The table below lists the effective electron mass and effective hole mass of 6 sheets that contain bismuth, all calculated with r2SCAN+D3(BJ) in VASP 6.6.1. Structural relaxation was carried out earlier with PBE+D3(BJ) and not repeated for these calculations.

\begin{tabular}{lrrr}
\hline
crystal & form & electron mass (mₑ) & hole mass (mₑ) \\
\hline
Bi2Sb4Te3Se6 & 2 layers & 0.11 & 2.09 \\
BiTeCl & 3 layers & 0.19 & 1.57 \\
BiSbTe2Se & 3 layers & 0.10 & 1.01 \\
Bi2Se3 & single layer & 0.13 & 0.68 \\
Bi2S3 & single layer & 0.36 & 0.62 \\
Bi2Te3 & 3 layers & 0.10 & 0.20 \\
\hline
\end{tabular}

The largest effective hole mass in the table belongs to Bi2Sb4Te3Se6, at 2.09 mₑ, and the smallest to Bi2Te3, at 0.20 mₑ. In this table there is no clear relation between the effective hole mass and the effective electron mass.